### Tabulated density, formation energy and mean nearest-neighbour distance for crystals that contain cadmium

For 7 crystals that contain cadmium, the density, formation energy and mean nearest-neighbour distance were computed with CP2K 2026.2 using PBE. The values are collected in the table below.

```
crystal              density (g/cm³)  formation energy (eV/atom)  mean nearest-neighbour distance (Å)
CdHgSeS (P222_1)                 6.2                      -0.429                               2.6207
Cd2Hg2Te3Se (Cm)                 6.4                      -0.320                               2.7940
Cd2Bi (cubic Laves)              9.2                       0.100                               3.2008
CdHg3Te3Se (Cm)                  6.9                      -0.245                               2.8065
Mg2ZnCdAgAu (P-6m2)              7.7                      -0.231                               2.7767
CdPbS2 (I4/mcm)                  6.7                      -0.465                               2.7614
MgZn3CdSe5 (R3m)                 4.7                      -0.790                               2.5266
```

The highest formation energy in the table, 0.100 eV/atom, belongs to Cd2Bi, whereas MgZn3CdSe5 has the lowest, -0.790 eV/atom. A higher density generally goes along with a higher formation energy in this table. Counter to this trend, the density of CdPbS2 (6.7 g/cm³) is higher than that of CdHgSeS (6.2 g/cm³), and yet the formation energy of CdPbS2 (-0.465 eV/atom) is lower than that of CdHgSeS (-0.429 eV/atom).